### Computed volume per atom, density and formation energy in crystals of space group P6_3/mmc that contain gallium

Shown below are 8 crystals of space group P6_3/mmc that contain gallium with their volume per atom, density and formation energy. All values were calculated with LDA using VASP 6.6.1.

| crystal | volume per atom (Å³) | density (g/cm³) | formation energy (eV/atom) |
|---|---|---|---|
| GaTe | 28.86 | 5.68 | -0.2933 |
| GaSe | 23.49 | 5.26 | -0.5429 |
| ScGaO3 | 10.70 | 5.05 | -3.0973 |
| GaInO3 | 11.27 | 6.85 | -2.1035 |
| LiGaO2 | 10.50 | 4.29 | -2.1282 |
| Ti2GaN | 12.35 | 6.03 | -1.4847 |
| Cr2GaC | 10.48 | 7.36 | -0.2135 |
| Mn3Ga | 10.91 | 8.93 | -0.0064 |

Of the crystals in the table, Mn3Ga has the highest formation energy at -0.0064 eV/atom, and ScGaO3 has the lowest, at -3.0973 eV/atom. The density generally follows the formation energy. A higher formation energy usually comes with a higher density, though not in every case. One counterexample is GaTe, whose formation energy of -0.2933 eV/atom is higher than that of GaInO3 (-2.1035 eV/atom), although its density, 5.68 g/cm³, is lower than the 6.85 g/cm³ of GaInO3. For GaInO3 the formation energy is -2.1035 eV/atom and for LiGaO2 it is -2.1282 eV/atom, almost the same. Their density, at 6.85 g/cm³ and 4.29 g/cm³, is clearly different. The 3 crystals that contain oxygen have a mean formation energy of -2.4430 eV/atom, compared with -0.5082 eV/atom for the others.